Calculations with PW91, performed in VASP, provide the minimum direct gaps of the 9 crystals that contain phosphorus tabulated below. The geometries were not optimized with the present method. They had been relaxed with PBEsol in advance. No calculation is involved in the mean atomic mass, which is fixed by the chemical formula.

```
crystal,structure,minimum direct gap (eV),mean atomic mass (u)
GaAlP2,R3m,1.872,39.7
CaIn2P2,P6_3/mmc,0.702,66.3
AlIn2P3,Imm2,1.378,58.3
Al2Ga4AsP5,Pmm2,1.582,46.9
Al2AsP,R3m,2.223,40.0
In3AsP2,P3m1,0.216,80.2
Na4TiP2O9,Cmme,2.920,21.6
Al6SbAs3P2,P31m,1.733,47.5
LiAgP2S6,C2,1.535,36.9
```

Crystals with a higher mean atomic mass tend to have a smaller minimum direct gap, although the relation is not strict. The trend does not hold for all pairs. The mean atomic mass of Al2AsP is higher than that of LiAgP2S6 (40.0 u against 36.9 u), but its minimum direct gap is larger (2.223 eV against 1.535 eV).